The mean nearest-neighbour distance and surface energy of 7 films that contain nitrogen were calculated with SevenNet-0, using SevenNet 0.13.0, and are collected in the table.

| crystal | crystal structure | film | mean nearest-neighbour distance (Å) | surface energy (J/m²) |
|---|---|---|---|---|
| YScIn2N4(010) | Cm | 6.6 Å | 2.184 | 1.520 |
| YScN2(010) | C2/m | 5.0 Å | 2.181 | 2.374 |
| HfTiNbN3(11-20) | P3m1 | 7.7 Å | 2.080 | 2.076 |
| Ge2N2O(010) | Cmc2_1 | 11.6 Å | 1.789 | 1.455 |
| ZnSiN2(11-20) | R3m | 7.7 Å | 1.773 | 0.954 |
| B2PN(11-20) | R3m | 8.7 Å | 1.634 | 0.118 |
| WN2(11-20) | P6_3/mmc | 4.4 Å | 1.533 | 1.515 |

A larger mean nearest-neighbour distance generally goes with a higher surface energy in this set. ZnSiN2(11-20) and WN2(11-20) run counter to this trend. The mean nearest-neighbour distance is 1.773 Å for ZnSiN2(11-20) and 1.533 Å for WN2(11-20), whereas the surface energy is 0.954 J/m² and 1.515 J/m², so that the surface energy of ZnSiN2(11-20) is lower despite its larger mean nearest-neighbour distance. YScIn2N4(010) has the largest mean nearest-neighbour distance in the table (2.184 Å), and WN2(11-20) the smallest mean nearest-neighbour distance (1.533 Å).